Data set of crystals that contain oxygen: density, formation energy and band gap

The table below gives density, formation energy and band gap for 16 crystals that contain oxygen, calculated with PBE using SIESTA.

| crystal | structure | density (g/cm³) | formation energy (eV/atom) | band gap (eV) |
|---|---|---|---|---|
| ZnNi2O4 | spinel | 5.8 | -1.1076 | 0.0 |
| Sb2AsPO10 | C2 | 4.4 | -1.1905 | 1.8 |
| AgWO3 | cubic perovskite | 9.2 | -1.4588 | 0.0 |
| SiSn6O8 | P6_3mc | 5.0 | -1.5632 | 1.7 |
| Ba2LaAg3O7 | Pmmm | 6.6 | -1.6736 | 0.0 |
| VMoO5 | I4mm | 3.2 | -2.0639 | 0.0 |
| TaPO4 | Cmcm | 6.8 | -2.1234 | 0.0 |
| LiMnPO4 | I-4 | 2.9 | -2.1314 | 2.7 |
| TiFeO3 | R3c | 4.8 | -2.2899 | 0.0 |
| ScBiO3 | Cm | 7.0 | -2.3863 | 2.3 |
| Mg5CdO6 | Cm | 3.5 | -2.4631 | 2.1 |
| K2ZrB2O6 | R-3m | 3.2 | -2.6765 | 3.4 |
| LaTa2AlO8 | P2 | 7.3 | -2.9975 | 3.6 |
| BaHf2PbO6 | P4/mmm | 9.0 | -3.0066 | 3.3 |
| BaZrHfPbO6 | Pmm2 | 7.9 | -3.0731 | 3.4 |
| LuSc2AlO6 | R3 | 5.6 | -3.3626 | 4.3 |

The highest density here is that of AgWO3, 9.2 g/cm³, and the lowest is that of LiMnPO4, 2.9 g/cm³. Within this set, there is no clear link between density and formation energy. Averaging the density over the 3 crystals that contain barium gives 7.8 g/cm³. The same average over the other crystals gives 5.3 g/cm³.